Crystals that contain indium: computed density and volume per atom

Calculations with LDA+U in VASP 6.6.1 were carried out for 6 crystals that contain indium, and the resulting density and volume per atom are collected in the table. Unlike the other columns, the mean atomic mass is taken from the formula rather than from the calculations.

| crystal | density (g/cm³) | mean atomic mass (u) | volume per atom (Å³) |
|---|---|---|---|
| LuIn3 (Cu3Au type) | 9.7 | 129.9 | 22.3 |
| GdIn3 (Cu3Au type) | 8.9 | 125.4 | 23.3 |
| LaIn3 (Cu3Au type) | 7.9 | 120.8 | 25.3 |
| ScIn3 (Cu3Au type) | 7.6 | 97.4 | 21.3 |
| MgIn3 (Cu3Au type) | 6.7 | 92.2 | 23.0 |
| In2O3 (P-3m1) | 7.7 | 55.5 | 12.0 |

A higher mean atomic mass mostly goes together with a higher density in this table. Exceptions exist, such as ScIn3 compared with In2O3. The mean atomic mass of ScIn3 (97.4 u) is higher than that of In2O3 (55.5 u), but its density (7.6 g/cm³) is lower than 7.7 g/cm³. The lowest density is obtained for MgIn3 (6.7 g/cm³) and the highest density for LuIn3 (9.7 g/cm³).